Data on density of states near the Fermi level, mean nearest-neighbour distance and formation energy for crystals that contain lead

Calculations with r2SCAN+rVV10 in VASP gave the density of states near the Fermi level, mean nearest-neighbour distance and formation energy shown here for 7 crystals that contain lead.

```
crystal            DOS within 0.2 eV of the Fermi level (states/eV per atom)  mean nearest-neighbour distance (Å)  formation energy (eV/atom)
BaSrPb2O6 (P4mm)                                                         0.2                                 2.29                       −1.96
Ga2Pb2Te5 (P-3m1)                                                        0.2                                 2.97                       −0.27
BaPbNCl (Pmm2)                                                           0.2                                 2.60                       −0.79
CdPbTe2 (P-6m2)                                                          0.3                                 2.89                       −0.23
SnPb (rock salt)                                                         0.6                                 3.12                        0.15
SnPb (CsCl type)                                                         0.6                                 3.33                        0.12
BaPbBi2 (P4/mmm)                                                         0.6                                 3.59                       −0.55
```

Across the table, the mean nearest-neighbour distance ranges from 2.29 Å for BaSrPb2O6 to 3.59 Å for BaPbBi2. A larger mean nearest-neighbour distance mostly goes with a higher density of states near the Fermi level in this set. The tendency does not hold in every case. Compare Ga2Pb2Te5 and CdPbTe2: the former has the larger mean nearest-neighbour distance (2.97 Å against 2.89 Å), but its density of states near the Fermi level is lower (0.2 states/eV per atom against 0.3 states/eV per atom).